This table gives computed electron affinity and minimum direct gap for 11 films that contain oxygen. The calculations used PBE+D3(BJ) as implemented in VASP. Structural relaxation preceded these calculations and used PBE.

```
crystal        crystal structure    film  electron affinity (eV)  minimum direct gap (eV)
LiAlO2(001)             P4_12_12   7.9 Å                   2.522                     3.76
InCu3O2(0001)               R-3m   9.8 Å                   4.341                     0.18
CsNa2BO3(100)               Pmmn   8.8 Å                   2.316                     1.75
SnO2(100)                 rutile   9.6 Å                   6.546                     1.46
Ge2N2O(010)               Cmc2_1  11.7 Å                   4.987                     1.63
MgSiO3(100)                 C2/m  15.6 Å                   3.403                     3.15
GeO2(0001)                P3_221   9.6 Å                   4.819                     3.52
SiGeO4(100)              P-42_1m   8.7 Å                   5.478                     2.90
Ga2O3(0001)                 R-3c   9.1 Å                   4.234                     2.68
CaO(110)               rock salt   8.6 Å                   1.539                     1.98
NaAgO(110)          half-Heusler   6.0 Å                   3.505                     0.46
```

We find no clear trend between the electron affinity and the minimum direct gap. SnO2(100) has the largest electron affinity in the table, at 6.546 eV. CaO(110) has the smallest, at 1.539 eV. We separate the 3 crystals that contain germanium from the rest. Their mean electron affinity is 5.095 eV, against 3.551 eV for the others.